Calculated minimum direct gaps of crystals of space group Cc

Here we compare 6 crystals of space group Cc by their minimum direct gaps. The values are not measured but calculated, with r2SCAN+rVV10 in VASP 6.6.1. The calculations use structures that had previously been relaxed with r2SCAN. The mean atomic mass follows from the formula of each crystal and is not among the calculated results.

| crystal | minimum direct gap (eV) | mean atomic mass (u) |
|---|---|---|
| Si2Ge3Sn | 0.79 | 65 |
| SbNO | 2.09 | 51 |
| AlGaS3 | 2.76 | 39 |
| AsNO | 3.72 | 35 |
| Mg2SiGeO6 | 4.25 | 25 |
| PNO | 6.31 | 20 |

Of all the crystals listed, PNO has the largest minimum direct gap (6.31 eV) and Si2Ge3Sn the smallest (0.79 eV). Here minimum direct gap and mean atomic mass put the crystals in exactly opposite orders, without a single exception. In the series PNO 6.31 eV, AsNO 3.72 eV, SbNO 2.09 eV, only one element changes, moving down its group, and the minimum direct gap falls at each step.